For 13 films with (010) faces, the ionisation energy and minimum direct gap were determined by calculation. The method was PBE and the code was CP2K. The crystal structures had previously been relaxed with PBEsol.

```
crystal         crystal structure              film  ionisation energy (eV)  minimum direct gap (eV)
Sc2TiSiO7(010)                 Cm             8.7 Å                    6.36                     3.90
Li2TaNbO6(010)               Amm2             9.8 Å                    7.65                     3.09
SiGeO4(010)                P2_1/c             6.5 Å                    8.63                     3.01
HfSnO4(010)                P2_1/c             4.8 Å                    7.72                     2.41
TiO2(010)                  P2_1/c             7.3 Å                    5.69                     1.90
Mg2CdO3(010)                 Immm             6.7 Å                    4.98                     1.90
AlAuAsBr(010)                  Cc             9.1 Å                    5.32                     1.75
V2O5(010)                    Pmmn            17.5 Å                    6.61                     1.55
SiGe(010)                    Imm2   5.9 Å, H-capped                    4.73                     1.48
AlGaInAs3(010)               Imm2             8.2 Å                    4.88                     1.23
Si2Ge3Sn(010)                  Cm   8.1 Å, H-capped                    4.28                     1.17
Si3Ge2Sn(010)                Imm2   6.0 Å, H-capped                    4.32                     1.08
Si5Ge(010)                   Imm2  17.4 Å, H-capped                    4.56                     1.02
```

- In broad terms, the minimum direct gap tends to be larger where the ionisation energy is higher.
- Comparing HfSnO4(010) with Sc2TiSiO7(010) illustrates a departure from the trend. With an ionisation energy of 7.72 eV against 6.36 eV, HfSnO4(010) might be expected to follow the pattern, yet its minimum direct gap of 2.41 eV is smaller than the 3.90 eV found for Sc2TiSiO7(010).
- A mean minimum direct gap of 2.54 eV is obtained for the 7 crystals that contain oxygen, as opposed to 1.29 eV for the rest of the set.